**Band gap and longitudinal speed of sound of crystals of space group Pm**

With PBEsol in the unnamed plane-wave code, the band gap and longitudinal speed of sound were calculated for 9 crystals of space group Pm. The table collects the results.

| crystal | band gap (eV) | longitudinal speed of sound (km/s) |
|---|---|---|
| Ti2Al3Ag3 | 0.0 | 5.280 |
| Si6SnC | 0.0 | 7.406 |
| HfTi2MoSi4 | 0.0 | 6.690 |
| CuAg2Sn | 0.0 | 3.861 |
| Al4Ga2Sb3As3 | 0.4 | 4.854 |
| GaIn2B5N8 | 0.8 | 7.507 |
| Sc4GaInN6 | 1.0 | 8.048 |
| Gd3YSc4O12 | 3.4 | 6.757 |
| La2BrCl5 | 3.6 | 3.761 |

Between band gap and longitudinal speed of sound there is no evident trend across the listed crystals. Of all entries, Sc4GaInN6 has the highest longitudinal speed of sound (8.048 km/s) and La2BrCl5 the lowest (3.761 km/s).